The following table gives Fermi velocity and density of states near the Fermi level for 9 crystals that contain titanium. These are calculated values, obtained with SIESTA 5.4.2 at the AM05 level. Structural relaxation was carried out separately, with PBEsol, prior to these calculations. The mean atomic mass column comes from the formula alone and involves no calculation.

| crystal | mean atomic mass (u) | mean Fermi velocity (×10⁵ m/s) | DOS within 0.2 eV of the Fermi level (states/eV per atom) |
|---|---|---|---|
| TiAu2 (I4/mmm) | 147.3 | 1.628 | 0.7 |
| HfTiGe2 (Amm2) | 92.9 | 4.136 | 0.4 |
| TiTaSi2 (Pmm2) | 71.2 | 4.992 | 0.5 |
| Ti2Pd (I4/mmm) | 67.4 | 4.202 | 0.6 |
| ZrTiNi2 (Pm) | 64.1 | 2.342 | 0.7 |
| TiTaC2 (P4/mmm) | 63.2 | 7.094 | 0.3 |
| TiNbN2 (P-3m1) | 42.2 | 3.058 | 0.7 |
| TiCrC2 (R-3m) | 31.0 | 2.940 | 0.5 |
| TiN (rock salt) | 30.9 | 7.470 | 0.4 |

There is a general tendency for the Fermi velocity to be lower where the density of states near the Fermi level is higher. TiTaSi2 and HfTiGe2 are an exception: the density of states near the Fermi level of TiTaSi2 is higher (0.5 states/eV per atom against 0.4 states/eV per atom), but its Fermi velocity of 4.992 ×10⁵ m/s is higher than that of HfTiGe2 (4.136 ×10⁵ m/s). At the top of the range for Fermi velocity is TiN, with 7.470 ×10⁵ m/s. At the bottom is TiAu2, with 1.628 ×10⁵ m/s.